The densities of states near the Fermi level below are computed values. We got them with LDA in VASP 6.6.1, for 8 crystals of space group I4/mmm. The geometries here were relaxed with PBEsol first. These calculations used them as they were. The mean atomic mass is just the formula, worked out. No calculation needed.

```
crystal    mean atomic mass (u)  DOS within 0.2 eV of the Fermi level (states/eV per atom)
La2Bi                    162.27                                                      1.368
WMo2                     125.25                                                      0.567
WGe2                     109.70                                                      0.282
BaRu2As2                  97.86                                                      0.348
SrRu2As2                  87.92                                                      0.341
LaRu2P2                   80.60                                                      0.500
La2CuO4                   57.91                                                      0.174
Ba2CuTeO6                 56.18                                                      0.234
```

For the density of states near the Fermi level, the two ends are La2Bi at 1.368 states/eV per atom and La2CuO4 at 0.174 states/eV per atom. Put the density of states near the Fermi level next to the mean atomic mass. Mostly, when one goes up, so does the other. But look at LaRu2P2 and WGe2. LaRu2P2 has the higher density of states near the Fermi level, 0.500 states/eV per atom against 0.282 states/eV per atom. Yet its mean atomic mass is lower: 80.60 u against 109.70 u. There are 3 crystals here that contain lanthanum. On average their density of states near the Fermi level is 0.681 states/eV per atom, against 0.354 states/eV per atom for the remaining ones.